### Calculated Fermi velocity and volume per atom for crystals with the half-Heusler structure

Here we look at 18 crystals with the half-Heusler structure. For each one, the table gives the Fermi velocity and volume per atom, calculated with r2SCAN using VASP.

```
crystal  mean Fermi velocity (×10⁵ m/s)  volume per atom (Å³)
DyNiSb                              0.4                  21.2
TmNiBi                              0.5                  22.2
HfCoSb                              1.5                  20.2
ZnAgN                               2.6                  13.4
YPdGe                               3.0                  21.8
YPtSn                               3.4                  24.2
TiAlCo                              3.4                  16.4
NaScSn                              4.5                  25.6
InIrAs                              6.2                  19.7
MgHgSb                              7.1                  26.8
PdSiAs                              7.2                  17.7
InNiBi                              7.8                  21.7
AlAgGe                              7.9                  19.3
MgAgBi                              8.3                  24.7
InTlPt                              9.3                  23.2
InNiSn                             10.0                  19.6
InPtSn                             11.0                  22.1
InAuSn                             11.5                  24.3
```

It is natural to ask whether the Fermi velocity and the volume per atom are linked. For the crystals in this table, there is no clear sign that they are. MgHgSb and PdSiAs have nearly the same Fermi velocity, 7.1 ×10⁵ m/s and 7.2 ×10⁵ m/s, but their volume per atom differs clearly: 26.8 Å³ against 17.7 Å³.